# Crystals that contain nitrogen and their maximum zone-centre phonon frequency without LO shift, formation energy and minimum optical phonon frequency

Below you will find 12 crystals that contain nitrogen. Their maximum zone-centre phonon frequency without LO shift, formation energy and minimum optical phonon frequency were computed with SevenNet-0+D3(BJ) in SevenNet 0.13.0. The mean atomic mass in the table is not a calculated result. It follows directly from the formula.

| crystal | structure | max. phonon at Γ, no LO shift (cm⁻¹) | formation energy (eV/atom) | min. optical phonon at Γ (cm⁻¹) | mean atomic mass (u) |
|---|---|---|---|---|---|
| AlGaSbN3 | Cc | 735 | -0.4781 | 104.5 | 43.41 |
| AlGaInN3 | Cc | 695 | -0.7185 | 119.4 | 42.26 |
| CuPbH12N2O6 | P-1 | 3448 | -0.8082 | 77.1 | 18.49 |
| ZrSi5N8 | F-43m | 1115 | -1.0528 | 204.1 | 24.55 |
| TaNbN2 | Imm2 | 563 | -1.1100 | 137.4 | 75.47 |
| Ti5SiN8 | F-43m | 812 | -1.4493 | 79.7 | 27.11 |
| YSc2AlN4 | I-4m2 | 634 | -1.7103 | -190.0 | 32.73 |
| ZrTiN2Cl2 | Pmm2 | 590 | -1.7342 | -100.8 | 39.67 |
| Sc5GaN6 | C2/m | 689 | -1.8131 | 130.8 | 31.55 |
| Sc4AlN5 | C2/m | 669 | -1.9386 | 179.9 | 27.68 |
| YSc6N7 | Immm | 652 | -2.0628 | 122.3 | 32.62 |
| BaTaNO2 | P4mm | 623 | -2.4495 | 116.3 | 72.86 |

On the whole, a higher mean atomic mass goes with a lower maximum zone-centre phonon frequency without LO shift in this table. Expect some exceptions. The tendency does not hold for AlGaSbN3 and YSc6N7. The mean atomic mass of AlGaSbN3 is 43.41 u and that of YSc6N7 is 32.62 u, but the maximum zone-centre phonon frequency without LO shift of AlGaSbN3 (735 cm⁻¹) is higher than that of YSc6N7 (652 cm⁻¹). The maximum zone-centre phonon frequency without LO shift ranges from 563 cm⁻¹ for TaNbN2 up to 3448 cm⁻¹ for CuPbH12N2O6. In the table below, a negative phonon frequency stands for an imaginary one. An imaginary frequency means the structure is not stable in this form.